**Maximum gap near the Fermi level, maximum shift of a host atom and outward shift of the neighbours of silicon vacancies in crystals that contain tin**

Values for maximum gap near the Fermi level, maximum shift of a host atom and outward shift of the neighbours of 7 silicon vacancies in crystals that contain tin come from r2SCAN calculations run in VASP.

```
crystal       crystal structure                                       defect  max. gap near the Fermi level (eV)  max. shift of a host atom (Å)  mean outward shift of neighbours (Å)
Si2GeSnO8                  Cmm2   Si vacancy (site 2 of 2), cell of 23 atoms                                 3.0                            0.2                                  0.13
Si7SnC8                      Pm   Si vacancy (site 5 of 7), cell of 31 atoms                                 1.2                            0.8                                  0.32
Si3Ge2SnN8                   C2   Si vacancy (site 2 of 2), cell of 27 atoms                                 1.1                            0.3                                  0.12
HfSi2Ge2SnN8                 P1   Si vacancy (site 2 of 2), cell of 27 atoms                                 0.7                            0.4                                  0.28
SiSnC2                    P-4m2                 Si vacancy, cell of 31 atoms                                 0.5                            0.4                                  0.42
Si11Sn                       Cm  Si vacancy (site 3 of 11), cell of 23 atoms                                 0.5                            0.9                                  0.21
Si4Ge5Sn                   Imm2   Si vacancy (site 3 of 4), cell of 29 atoms                                 0.2                            0.2                                 -0.17
```

Where the outward shift of the neighbours is larger, the maximum shift of a host atom is mostly larger as well. An exception: the Si vacancy in SiSnC2 has a larger outward shift of the neighbours than the Si vacancy in Si11Sn (0.42 Å, 0.21 Å), and still its maximum shift of a host atom is smaller (0.4 Å, 0.9 Å).